For 8 crystals of two elements, the mean nearest-neighbour distance, bulk modulus and longitudinal speed of sound were calculated with PW91 using VASP 6.6.1, and the table gives the results.

| crystal | structure | mean nearest-neighbour distance (Å) | bulk modulus (GPa) | longitudinal speed of sound (km/s) |
|---|---|---|---|---|
| ScTe | NiAs type | 2.96 | 63.21 | 4.393 |
| TaNb | CsCl type | 2.88 | 184.96 | 4.460 |
| HfRu | CsCl type | 2.81 | 198.95 | 4.900 |
| GeS | rock salt | 2.72 | 65.02 | 5.479 |
| AlRu | CsCl type | 2.60 | 204.62 | 6.632 |
| SiC | rock salt | 2.03 | 241.29 | 11.171 |
| AlN | zinc blende | 1.91 | 194.96 | 10.571 |
| SiC | zinc blende | 1.90 | 212.31 | 12.084 |

At 12.084 km/s, the longitudinal speed of sound of SiC (zinc blende) is the highest in the set, and at 4.393 km/s, that of ScTe is the lowest. In most pairs, the crystal with the higher longitudinal speed of sound has the smaller mean nearest-neighbour distance. The tendency fails for SiC (rock salt) and AlN. Although SiC (rock salt) has the higher longitudinal speed of sound, 11.171 km/s against 10.571 km/s, its mean nearest-neighbour distance of 2.03 Å is larger than the 1.91 Å of AlN. Averaged over the 3 crystals that belong to the CsCl type, the longitudinal speed of sound is 5.331 km/s, against 8.740 km/s for the rest.